# The mean nearest-neighbour distance, Young's modulus and Debye temperature of crystals that contain iridium from calculations

Below, the table shows the mean nearest-neighbour distance, Young's modulus and Debye temperature of 7 crystals that contain iridium, as we calculate them with MACE-MPA-0 in MACE 0.3.16.

\begin{tabular}{lrrrr}
\hline
crystal & structure & mean nearest-neighbour distance (Å) & Young's modulus (GPa) & elastic Debye temperature (K) \\
\hline
CoNi2IrSi8 & R-3m & 2.3401 & 131.0 & 396.4 \\
NiIr & Imma & 2.6035 & 335.4 & 400.7 \\
GaIr3 & Cu3Au type & 2.7448 & 288.9 & 331.6 \\
V3IrO8 & C2/m & 1.9324 & 216.0 & 550.9 \\
NiPdIr2Si4 & Pm & 2.3919 & 198.3 & 383.9 \\
Zr4CoIr3Sb4 & P-43m & 2.6736 & 177.5 & 315.7 \\
Fe2PdIr & P4/mmm & 2.6568 & 212.8 & 358.1 \\
\hline
\end{tabular}

V3IrO8 has the highest Debye temperature in the table (550.9 K), and Zr4CoIr3Sb4 has the lowest Debye temperature (315.7 K). Most crystals follow one pattern here: the higher the Debye temperature, the smaller the mean nearest-neighbour distance. NiIr does not follow this trend. Its Debye temperature is higher than that of CoNi2IrSi8 (400.7 K against 396.4 K), but its mean nearest-neighbour distance is larger (2.6035 Å against 2.3401 Å).